### Table of shear modulus, minimum optical phonon frequency, mean nearest-neighbour distance and Debye temperature, crystals that contain arsenic

For 7 crystals that contain arsenic, the shear modulus, minimum optical phonon frequency, mean nearest-neighbour distance and Debye temperature were calculated with PBEsol in VASP. The values are given below.

| crystal | structure | shear modulus (GPa) | min. optical phonon at Γ (cm⁻¹) | mean nearest-neighbour distance (Å) | elastic Debye temperature (K) |
|---|---|---|---|---|---|
| KNa2AsO4 | I-42m | 20.77 | 108.7 | 2.00 | 349 |
| Al3Ga2As3P2 | Cm | 43.75 | 82.8 | 2.39 | 399 |
| Ga4InAs5 | I-4m2 | 38.47 | 45.7 | 2.47 | 308 |
| Al6Sb3As2P | P3m1 | 33.41 | 35.0 | 2.51 | 332 |
| AlGaBiAs | I2_12_12_1 | 29.70 | 46.8 | 2.54 | 249 |
| AlIn2SbAs2 | I-4m2 | 26.16 | 38.5 | 2.60 | 245 |
| Mg3GaAs | Pm-3m | 15.00 | -109.7 | 2.69 | 259 |

The mean nearest-neighbour distance ranges from 2.00 Å for KNa2AsO4 to 2.69 Å for Mg3GaAs. Where the Debye temperature is higher, the mean nearest-neighbour distance is mostly smaller. An exception is Al3Ga2As3P2: its Debye temperature is higher than that of KNa2AsO4 (399 K against 349 K), yet its mean nearest-neighbour distance is larger (2.39 Å against 2.00 Å).

Where a phonon frequency is given as negative in the table, an imaginary frequency is meant, and the structure cannot be taken as stable in this form. Calculations of this kind do not show whether all of these crystals can be made. Some of them exist only on paper.